The following table gathers calculated values of the distance to the site's neighbours and change in volume per atom for 11 phosphorus-doped crystals that contain arsenic. All of them come from PBE calculations carried out in the unnamed code.

```json
[
  {"crystal": "Al4Ga4Sb5As3", "crystal structure": "Cm", "defect": "P-doped, cell of 32 atoms", "mean distance to neighbours (Å)": 2.457, "change in volume (%)": -2.41},
  {"crystal": "Al2SbAs", "crystal structure": "P3m1", "defect": "P-doped, cell of 36 atoms", "mean distance to neighbours (Å)": 2.459, "change in volume (%)": -0.65},
  {"crystal": "Cd3As2", "crystal structure": "P4_2/nmc", "defect": "P-doped, cell of 40 atoms", "mean distance to neighbours (Å)": 2.573, "change in volume (%)": -0.55},
  {"crystal": "ZnCdAs4", "crystal structure": "F222", "defect": "P-doped, cell of 24 atoms", "mean distance to neighbours (Å)": 2.457, "change in volume (%)": -0.90},
  {"crystal": "Mg2As2O7", "crystal structure": "C2/m", "defect": "P-doped, cell of 33 atoms", "mean distance to neighbours (Å)": 1.557, "change in volume (%)": -2.12},
  {"crystal": "AlIn5As6", "crystal structure": "Cm", "defect": "P-doped, cell of 24 atoms", "mean distance to neighbours (Å)": 2.571, "change in volume (%)": -0.94},
  {"crystal": "LaOs4As12", "crystal structure": "Im-3", "defect": "P-doped, cell of 34 atoms", "mean distance to neighbours (Å)": 2.469, "change in volume (%)": -0.70},
  {"crystal": "Ga7Sb6As", "crystal structure": "R3m", "defect": "P-doped, cell of 42 atoms", "mean distance to neighbours (Å)": 2.451, "change in volume (%)": -1.70},
  {"crystal": "Al2In2Sb3As", "crystal structure": "Pm", "defect": "P-doped, cell of 32 atoms", "mean distance to neighbours (Å)": 2.554, "change in volume (%)": -0.75},
  {"crystal": "InAs", "crystal structure": "zinc blende", "defect": "P-doped, cell of 32 atoms", "mean distance to neighbours (Å)": 2.606, "change in volume (%)": -0.70},
  {"crystal": "RbCa2AsSe", "crystal structure": "I-4m2", "defect": "P-doped, cell of 25 atoms", "mean distance to neighbours (Å)": 2.756, "change in volume (%)": 0.02}
]
```

On the whole, the distance to the site's neighbours is larger in crystals whose change in volume per atom is larger, although not in every case. A counterexample is provided by P-doped Al2SbAs and P-doped AlIn5As6. With a change in volume per atom of −0.65 %, P-doped Al2SbAs lies above P-doped AlIn5As6 at −0.94 %, but its distance to the site's neighbours, at 2.459 Å, is smaller than the 2.571 Å found for P-doped AlIn5As6. In this set, no crystal exceeds P-doped RbCa2AsSe in change in volume per atom (0.02 %), and none falls below P-doped Al4Ga4Sb5As3 (−2.41 %).